# Crystals of space group P-4m2: volume per atom and minimum direct gap

Calculations with r2SCAN in VASP supplied the volume per atom and minimum direct gap for the 16 crystals of space group P-4m2 listed here. No calculation was needed for the mean atomic mass, which is fixed by the composition of each crystal.

```
crystal	volume per atom (Å³)	mean atomic mass (u)	minimum direct gap (eV)
ScGa5N6	11.929	39.8	2.3
Cs2K3AgTeO2	34.242	72.3	1.5
AlInSbAs	28.785	84.6	0.5
Ca2SeS	33.236	47.8	3.6
In6SbAs2P3	28.093	87.8	0.2
SiGeSn2	27.931	84.5	0.3
KLiH2O2	11.506	13.3	4.1
ZrTiSe4	22.839	75.8	0.3
Al3CuAs2Se2	22.228	56.5	1.4
Cd2SeS	27.179	84.0	1.2
LiInSe2	26.071	69.9	1.7
Al4Sb3P	27.026	63.0	1.1
MgCu2S2	17.147	43.1	0.5
CdZnS2	22.386	60.5	1.9
Ga2PN	15.481	46.1	0.9
Be2SeS	15.816	32.3	3.2
```

A larger volume per atom usually goes along with a higher mean atomic mass, although the pattern is not strict. The tendency does not hold everywhere. For Ca2SeS, the volume per atom is 33.236 Å³, above the 22.839 Å³ of ZrTiSe4, but the mean atomic mass of Ca2SeS, 47.8 u, is lower than that of ZrTiSe4, 75.8 u.